## Calculated band gaps of crystals that contain calcium

We calculated the band gaps of 7 crystals that contain calcium with G0W0@PBE as implemented in ABINIT 10.8.3, and the values are collected in the table. Before the properties were calculated, each structure had been relaxed at the LDA level. The values of mean atomic mass were taken from the formulas and were not part of the computed results.

| crystal | structure | mean atomic mass (u) | band gap (eV) |
|---|---|---|---|
| BaCa2Bi2 | P-3m1 | 127.09 | 1.65 |
| BaCa2Sb2 | P-3m1 | 92.20 | 1.83 |
| CaLiBi | half-Heusler | 85.33 | 2.22 |
| CaSnO3 | R3m | 41.36 | 3.57 |
| CaZnO2 | P3m1 | 34.36 | 3.06 |
| CaO | rock salt | 28.04 | 5.88 |
| CaF2 | fluorite | 26.02 | 10.97 |

- With 10.97 eV, CaF2 showed the largest band gap of all entries. At the other end, the band gap of BaCa2Bi2 was 1.65 eV.
- Crystals with a larger band gap generally had a lower mean atomic mass, although the trend was not strict.
- An exception was CaSnO3, whose band gap of 3.57 eV exceeded the 3.06 eV of CaZnO2, while its mean atomic mass of 41.36 u was higher than the 34.36 u of CaZnO2.